# Maximum gap near the Fermi level and maximum atomic spin moment of point defects in crystals that contain gallium, calculated values

The table lists the maximum gap near the Fermi level and maximum atomic spin moment of 18 point defects in crystals that contain gallium, calculated with r2SCAN in VASP. The crystal structures had been relaxed beforehand with PBEsol.

```
crystal	crystal structure	defect	max. gap near the Fermi level (eV)	max. spin moment of an atom (μB)
YScGa4N6	Cm	25% Zn	2.66	0.24
Sc2AlGaO6	R3	Al interstitial, cell of 41 atoms	2.86	0.25
AlGaO3	R32	Ga vacancy, cell of 39 atoms	4.22	0.47
Li3Al2GaO6	C2/m	Li-on-Al antisite, cell of 36 atoms	5.77	0.26
Li2AlGaO4	C2/m	Al vacancy, cell of 31 atoms	5.11	0.40
Ga2TeS2	I4_1md	25% Zn	2.11	0.32
InGaZnO4	R3m	Cd-doped, cell of 28 atoms	1.41	0.24
Al5GaN6	P31m	Al vacancy (site 2 of 2), cell of 35 atoms	2.80	0.47
Al3Ga2InP6	Cm	Ga vacancy (site 2 of 2), cell of 23 atoms	1.16	0.20
Al3GaO6	R3	Ge-doped, cell of 40 atoms	3.56	0.36
GaAl3N4	P-43m	Ga vacancy, cell of 31 atoms	2.60	0.47
Al2GaN3	I4/mmm	C-doped, cell of 30 atoms	2.44	0.20
GaAlN2	R-3m	N interstitial, cell of 33 atoms	1.93	0.20
AlGaIn4N6	P3m1	In vacancy (site 3 of 4), cell of 35 atoms	0.24	0.52
ScGaIn2O6	R3	In vacancy (site 2 of 2), cell of 39 atoms	2.75	0.49
GaPO4	I-4	P vacancy, cell of 29 atoms	3.28	0.21
ScAlGa2O6	R3	Sn-doped, cell of 40 atoms	3.84	0.31
AlGa2InO6	R3	Cd-doped, cell of 40 atoms	2.94	0.10
```

Among the crystals listed, the Li-on-Al antisite in Li3Al2GaO6 has the largest maximum gap near the Fermi level (5.77 eV) and the In vacancy in AlGaIn4N6 the smallest (0.24 eV). No clear relation between maximum gap near the Fermi level and maximum atomic spin moment is evident in this table. For the 5 crystals that contain indium, the maximum gap near the Fermi level averages 1.70 eV. The remaining crystals average 3.32 eV.